# Memo on outward shift of the neighbours and gap between filled and empty levels of point defects in crystals that contain silicon

The outward shift of the neighbours and gap between filled and empty levels of 13 point defects in crystals that contain silicon are tabulated below. I obtained them from calculations with PBEsol, carried out in VASP 6.6.1.

```
crystal    crystal structure                                                                        defect  mean outward shift of neighbours (Å)  gap between filled and empty levels (eV)
Si3Ge3N8                  Pm                                    Si vacancy (site 1 of 3), cell of 27 atoms                                   0.4                                      0.00
HfSiO4                  Cmmm                                    O vacancy (next to 2 Si), cell of 23 atoms                                   0.3                                      0.22
Si5SnC6                 P3m1                                    Si vacancy (site 1 of 5), cell of 47 atoms                                   0.2                                      0.00
ScInSi2O7                 C2                                     O vacancy (site 2 of 4), cell of 32 atoms                                   0.2                                      3.17
Y3SiF5                 P-62m                                     F vacancy (2-fold site), cell of 26 atoms                                   0.1                                      0.00
Si2SnO6                   C2                                                  Sn vacancy, cell of 35 atoms                                   0.0                                      0.29
SiGe3O8                 C2/m                                     O vacancy (site 3 of 3), cell of 35 atoms                                   0.0                                      2.33
Si2GeN4                I-42d                                           Si-on-Ge antisite, cell of 28 atoms                                  -0.1                                      3.28
Zr3Si3N8                  R3                                    N vacancy (next to 1 Si), cell of 27 atoms                                  -0.1                                      0.31
Si4SnC5                 P3m1                                     C vacancy (site 2 of 5), cell of 29 atoms                                  -0.1                                      0.03
SnSiO4                  Cmmm  Si-on-Sn antisite, −1.5% biaxial strain in the (010) plane, cell of 24 atoms                                  -0.2                                      2.36
Si14GeC                P-4m2                                    Si vacancy (site 3 of 4), cell of 31 atoms                                  -0.4                                      0.00
Si3Ge7                   R3m                                    Si vacancy (site 2 of 3), cell of 29 atoms                                  -0.4                                      0.00
```

Comparing gap between filled and empty levels with outward shift of the neighbours across these crystals gives no recognisable trend.